### Effective hole mass, volume per atom and formation energy of crystals of space group Imm2

For 15 crystals of space group Imm2, the effective hole mass, volume per atom and formation energy were calculated with r2SCAN, using VASP, and the results are collected in the following table.

| crystal | hole mass (mₑ) | volume per atom (Å³) | formation energy (eV/atom) |
|---|---|---|---|
| Na2Bi2SO3 | 1.2 | 20.1 | -1.22 |
| Zn5Te2Se2S | 0.3 | 24.3 | -0.72 |
| MgSc2PbO6 | 1.2 | 12.3 | -2.71 |
| Al3SbAsP | 0.3 | 24.1 | -0.49 |
| Ga3As2P | 0.2 | 21.9 | -0.48 |
| GaBiTeS2 | 1.4 | 33.2 | -0.36 |
| YScBN3 | 1.2 | 11.9 | -0.98 |
| Zn2SiH2O5 | 2.5 | 11.5 | -1.91 |
| Li2GeSe3 | 0.9 | 23.5 | -0.90 |
| Mg4Cd3O7 | 1.5 | 13.6 | -2.15 |
| HfTiSn2O8 | 1.7 | 11.8 | -2.72 |
| Mg6Zn2Te7Se | 0.4 | 25.8 | -0.83 |
| SiGeSn2O8 | 1.4 | 10.4 | -2.05 |
| Cd2HgTe2S | 0.1 | 31.9 | -0.45 |
| LaSc3Se6 | 0.5 | 25.8 | -1.92 |

The volume per atom ranges from 10.4 Å³ for SiGeSn2O8 to 33.2 Å³ for GaBiTeS2. A tendency can be seen in the table: a larger volume per atom mostly comes with a higher formation energy. LaSc3Se6 and Ga3As2P form an exception: with volume per atom values of 25.8 Å³ and 21.9 Å³, the formation energy of LaSc3Se6 (-1.92 eV/atom) is lower than that of Ga3As2P (-0.48 eV/atom). Comparing MgSc2PbO6 with Zn2SiH2O5 yields one more exception: the volume per atom is larger for MgSc2PbO6 (12.3 Å³) than for Zn2SiH2O5 (11.5 Å³), but the formation energy of MgSc2PbO6 (-2.71 eV/atom) is lower than that of Zn2SiH2O5 (-1.91 eV/atom). YScBN3 and HfTiSn2O8 have nearly the same volume per atom (11.9 Å³ and 11.8 Å³) but clearly different formation energies: -0.98 eV/atom and -2.72 eV/atom. A mean volume per atom of 28.8 Å³ is found for the 4 crystals that contain tellurium, compared with 17.0 Å³ for the rest.